### Calculated values for crystals that contain tellurium, minimum direct gap, effective hole mass and density

This memo covers 15 crystals that contain tellurium. Their minimum direct gap, effective hole mass and density come from r2SCAN calculations run in VASP 6.6.1 and are given in the table that follows. Note for newcomers: the mean atomic mass column comes from the chemical formula, not from the calculations.

```
crystal	minimum direct gap (eV)	hole mass (mₑ)	mean atomic mass (u)	density (g/cm³)
Rb2TeBr6 (Fm-3m)	2.413	1.565	86.44	4.03
Y2Te2S (P-6m2)	1.839	0.269	93.01	4.54
Rb2Cu2TeSe (P4mm)	0.844	0.708	84.10	5.14
Cd5Te4S (R3m)	0.719	0.224	110.45	5.53
Cd5TeSe4 (I-4m2)	0.882	0.240	100.55	5.55
Cd6Te5S (P-4m2)	1.069	0.228	112.04	5.57
Zn6Te5Se (P31m)	1.628	0.282	92.44	5.57
GaInTeSe (Ima2)	0.751	0.317	97.78	5.68
ZnCd4HgTe6 (Pm)	0.848	0.173	123.43	6.01
Ge3SnTe4 (Cm)	0.634	0.174	105.88	6.01
NaAuTe4 (P2/c)	1.014	0.567	121.73	6.04
PbTe (P6_3/mmc)	1.395	0.220	167.40	6.45
Ag6SbPTe6 (R3m)	0.849	0.316	111.83	6.46
LiAuTe4 (P2/c)	0.835	0.418	119.05	6.61
ZrRuTe (half-Heusler)	1.440	0.702	106.63	8.52
```

Sorting by mean atomic mass and by density gives broadly similar orders, since crystals with a higher mean atomic mass tend to have a higher density. ZnCd4HgTe6 and ZrRuTe go against this tendency. The mean atomic mass of ZnCd4HgTe6 (123.43 u) is higher than that of ZrRuTe (106.63 u), yet its density (6.01 g/cm³) is lower than the density of ZrRuTe (8.52 g/cm³).

The heavier atoms of ZnCd4HgTe6 would by themselves raise its density relative to ZrRuTe. This is outweighed by the room they take up: 34.1 Å³ per atom for ZnCd4HgTe6, 20.8 Å³ for ZrRuTe. That is why ZnCd4HgTe6 ends up less dense. The highest density in the table belongs to ZrRuTe, and the lowest density belongs to Rb2TeBr6. Ge3SnTe4 and ZrRuTe have nearly the same mean atomic mass (105.88 u and 106.63 u), but clearly different density: 6.01 g/cm³ against 8.52 g/cm³.

Whether all of these crystals can be made is not something these calculations show, and a few exist only on paper.